Computed band gap, ionisation energy and electron affinity of films that contain iodine

We report the band gap, ionisation energy and electron affinity of 7 films that contain iodine. Each value was calculated with PBE, as implemented in CP2K. All structures used here were relaxed beforehand with PBEsol.

| crystal | crystal structure | film | band gap (eV) | ionisation energy (eV) | electron affinity (eV) |
|---|---|---|---|---|---|
| PbI2(001) | rutile | 11.8 Å | 1.86 | 5.9 | 4.01 |
| Cs2ZrI6(111) | Fm-3m | 20.0 Å | 1.74 | 5.4 | 3.65 |
| Mg2AsI(11-20) | P3m1 | 8.2 Å | 1.24 | 4.9 | 3.64 |
| ZnCdAsI(11-20) | R3m | 4.4 Å | 2.45 | 5.6 | 3.16 |
| NaI(110) | rock salt | 11.3 Å | 3.19 | 5.5 | 2.34 |
| Cs3RbI2Br2(10-10) | R-3m | 6.0 Å | 2.94 | 4.7 | 1.77 |
| BaSrI2F2(010) | P2_1/m | 6.8 Å | 4.06 | 5.6 | 1.51 |

- Of the crystals in the table, PbI2(001) has the largest electron affinity (4.01 eV) and BaSrI2F2(010) the smallest electron affinity (1.51 eV).
- Where the band gap is larger, the electron affinity is usually smaller.
- Compared with Mg2AsI(11-20), PbI2(001) has a larger band gap (1.86 eV against 1.24 eV) but a larger electron affinity (4.01 eV against 3.64 eV), contrary to the trend.